Listed below are 8 point defects in crystals that contain cadmium together with their substitution energy, maximum atomic spin moment and maximum gap near the Fermi level, as obtained from calculations with PBEsol in VASP 6.6.1.

```
crystal    crystal structure                             defect  substitution energy (eV)  max. spin moment of an atom (μB)  max. gap near the Fermi level (eV)
Cs4CdAsP                 R3m         Bi-doped, cell of 28 atoms                       0.6                               0.2                                0.31
Ba3CdF8                   Pm          K-doped, cell of 24 atoms                       6.1                               0.2                                4.95
Zn3CdSeS3                R3m         Bi-doped, cell of 32 atoms                       2.4                               0.3                                1.44
CsCdBr3             P6_3/mmc         Ag-doped, cell of 30 atoms                       2.0                               0.3                                2.19
ZnIn4CdO8              F-43m          N-doped, cell of 28 atoms                       4.7                               0.4                                0.47
CdCl2                      –  Se-doped, sheet, cell of 36 atoms                       2.7                               0.4                                2.88
CdAs2O6                P-31m         Mo-doped, cell of 27 atoms                      −1.5                               0.6                                1.88
ZnGa4CdO8              F-43m         Ni-doped, cell of 28 atoms                       3.1                               0.7                                0.55
```

The highest substitution energy in the table belongs to K-doped Ba3CdF8 (6.1 eV), whereas the lowest substitution energy is found for Mo-doped CdAs2O6 (−1.5 eV). Within this set, the substitution energy shows no evident dependence on the maximum gap near the Fermi level. Only neutral defects are treated, and the pure elements serve as the reservoir for exchanged atoms.